The table below lists the density of states at the Fermi level, surface energy, mean nearest-neighbour distance and work function of 10 films with (100) faces, as calculated with PBE in the unnamed code.

```
crystal          crystal structure    film  DOS at the Fermi level (states/eV per atom)  surface energy (J/m²)  mean nearest-neighbour distance (Å)  work function (eV)
Cu5Pt(100)                    C2/m  12.9 Å                                          0.4                   1.32                               2.5888                4.89
NiRuGe2(100)                  P2_1   9.5 Å                                          0.6                   1.39                               2.4311                4.40
TaMo(100)                     Cmmm   9.7 Å                                          1.3                   3.24                               2.6946                3.87
AlNi2As(100)                Pmn2_1  10.6 Å                                          0.5                   1.42                               2.3527                4.70
Al2GaPtRu2(100)               Cmmm  10.6 Å                                          0.4                   1.91                               2.5907                4.81
LuZrAu4(100)                  C2/m   4.4 Å                                          0.8                   1.16                               2.9224                4.71
TiWO4(100)                 P-42_1m   9.6 Å                                          0.4                   0.76                               1.8987                5.01
Ti2NiSn(100)                  Ama2   9.1 Å                                          1.1                   1.23                               2.5621                4.15
InSb(100)                    I-4m2  14.9 Å                                          0.5                   0.34                               3.0458                4.32
GaNi2As(100)                Pmn2_1  10.4 Å                                          0.5                   1.22                               2.3432                4.64
```

In general, a higher density of states at the Fermi level goes together with a smaller work function. Not every pair follows this pattern. For LuZrAu4(100) the density of states at the Fermi level is 0.8 states/eV per atom and for InSb(100) it is 0.5 states/eV per atom, so LuZrAu4(100) has the higher density of states at the Fermi level, yet the work function of LuZrAu4(100), 4.71 eV, is larger than the 4.32 eV of InSb(100).